**Calculated mean nearest-neighbour distance, minimum direct gap and density of crystals that contain gallium**

This table contains mean nearest-neighbour distance, minimum direct gap and density of 7 crystals that contain gallium. The values come from PBEsol calculations run in VASP 6.6.1. Limitation: calculations like these say nothing about whether every crystal listed can be made. Several exist only on paper.

| crystal | structure | mean nearest-neighbour distance (Å) | minimum direct gap (eV) | density (g/cm³) |
|---|---|---|---|---|
| Ga2InBiO6 | P-3m1 | 2.0116 | 1.7 | 7.45 |
| Y2Ga5N7 | R-3m | 2.1875 | 1.2 | 6.85 |
| Ga2PbO4 | Cc | 1.9054 | 3.5 | 6.47 |
| AlGa3SbAs3 | Amm2 | 2.4753 | 0.2 | 5.01 |
| AlGa2InAs4 | R3m | 2.4713 | 0.2 | 5.00 |
| YAl2GaO6 | Pm | 1.8673 | 2.1 | 4.56 |
| Sc3Al3Ga2N8 | P3m1 | 1.9508 | 2.7 | 4.02 |

A larger mean nearest-neighbour distance mostly goes with a smaller minimum direct gap in this table. The tendency does not hold for Ga2PbO4 compared with YAl2GaO6. With mean nearest-neighbour distance values of 1.9054 Å and 1.8673 Å, their minimum direct gaps are 3.5 eV and 2.1 eV, so the minimum direct gap of Ga2PbO4 is larger. The largest mean nearest-neighbour distance in the table belongs to AlGa3SbAs3 (2.4753 Å), the smallest to YAl2GaO6 (1.8673 Å).